### Point defects in crystals that contain sulfur: calculated substitution energy, distance to the site's neighbours and change in volume per atom

Using VASP with r2SCAN, substitution energy, distance to the site's neighbours and change in volume per atom were calculated for 11 point defects in crystals that contain sulfur. The table gives the results.

```
crystal    crystal structure                      defect  substitution energy (eV)  mean distance to neighbours (Å)  change in volume (%)
Zn3BeS4                 P3m1   P-doped, cell of 32 atoms                      2.97                             2.24                  0.09
TaBiSN2                P-6m2  Cd-doped, cell of 30 atoms                     -0.60                             2.35                 -0.81
CoCu2SnS4              I-42m  Mn-doped, cell of 32 atoms                     -0.51                             2.39                  1.52
TaCuS3                  Pnma   W-doped, cell of 40 atoms                      2.17                             2.53                 -0.83
PbS                rock salt   W-doped, cell of 32 atoms                      3.36                             2.58                 -2.19
Cu2HgSiS4             Pmn2_1  In-doped, cell of 32 atoms                     -0.03                             2.65                  0.94
TiS                NiAs type  Sn-doped, cell of 36 atoms                      4.97                             2.65                  3.73
CdS                rock salt  Zn-doped, cell of 32 atoms                      0.26                             2.67                 -0.57
SnSeS                   Imma  Sb-doped, cell of 24 atoms                      1.00                             2.68                 -0.01
In3Bi3S8                R-3m  Cd-doped, cell of 28 atoms                     -0.50                             2.77                 -0.85
ScS                rock salt  Br-doped, cell of 32 atoms                      2.24                             2.84                  1.55
```

The change in volume per atom ranges from -2.19 % for W-doped PbS to 3.73 % for Sn-doped TiS. No clear relation between substitution energy and change in volume per atom shows up in this table.